For 6 crystals of space group P4/mmm that contain fluorine, the effective electron mass and lattice parameter c were calculated with LDA using CP2K 2026.2, and the results are collected in the table below.

```
crystal     electron mass (mₑ)  c (Å)
Rb2CdCl2F2                0.47   8.69
ZnCd2Br4F2                0.24   7.99
Na2CdCl2F2                0.44   8.46
MgSiF6                    0.78   7.70
Al2InF9                   0.68  11.20
Cs2CdCl2F2                0.43   8.63
```

In this table there is no clear relation between the effective electron mass and the lattice parameter c. The lattice parameter c ranges from 7.70 Å for MgSiF6 to 11.20 Å for Al2InF9.